### Band gaps of crystals that contain nitrogen: calculated values

Listed below are 10 crystals that contain nitrogen with their band gaps. These are calculated values, obtained with RPBE in SIESTA 5.4.2. The structures were not relaxed in these calculations but had been relaxed with PBEsol before. Unlike the other columns, the mean atomic mass is taken from the formula rather than from the calculations.

| crystal | mean atomic mass (u) | band gap (eV) |
|---|---|---|
| YAl7N8 (Cmmm) | 24.4 | 3.2 |
| GaAlN2 (P3m1) | 31.2 | 3.1 |
| Si5GeN8 (R-3m) | 23.2 | 2.5 |
| AlIn2N3 (Cmc2_1) | 49.8 | 1.2 |
| AlB3P2N2 (P3m1) | 18.7 | 1.1 |
| Sc2InN3 (C2/m) | 41.1 | 0.9 |
| CrMo3N4 (P-3m1) | 49.5 | 0.0 |
| ZrTiWN3 (P3m1) | 60.8 | 0.0 |
| Zr2TiN3 (P-3m1) | 45.4 | 0.0 |
| Hf2TiCN2 (P-3m1) | 74.1 | 0.0 |

Taking separately the 3 crystals that contain titanium, I find a mean band gap of 0.0 eV, compared with 1.7 eV for the other crystals. Crystals with a higher mean atomic mass tend, on the whole, to have a smaller band gap.

An exception can be seen in GaAlN2, whose mean atomic mass (31.2 u) is higher than that of AlB3P2N2 (18.7 u), while its band gap (3.1 eV) is larger than that of AlB3P2N2 (1.1 eV). Another exception is AlIn2N3, whose mean atomic mass of 49.8 u is higher than that of Sc2InN3 (41.1 u), while its band gap (1.2 eV) is nonetheless larger than the value for Sc2InN3 (0.9 eV).